### Densities of states near the Fermi level in a set of crystals of space group P-4m2

Listed here are 9 crystals of space group P-4m2 together with their densities of states near the Fermi level. The values come from PBEsol calculations run in Elk 10.4.9. Structural relaxation was done beforehand, with r2SCAN. Unlike the other columns, the mean atomic mass is taken from the formula, not calculated.

```
crystal,DOS within 0.2 eV of the Fermi level (states/eV per atom),mean atomic mass (u)
MoSiC2,0.69,37
Ca3Hf3Pb2C2,0.55,109
Ca3Hf3Sn2C2,0.53,92
HfSiGe2,0.47,88
In2SbN,0.42,91
SiPb3,0.28,162
GaInBi2,0.13,151
SiGe2Pb,0.10,95
Si2GeC,0.09,35
```

Across these entries, the mean atomic mass and the density of states near the Fermi level vary without an evident pattern between them. Of all entries, Si2GeC shows the lowest density of states near the Fermi level, 0.09 states/eV per atom, while MoSiC2 shows the highest, 0.69 states/eV per atom.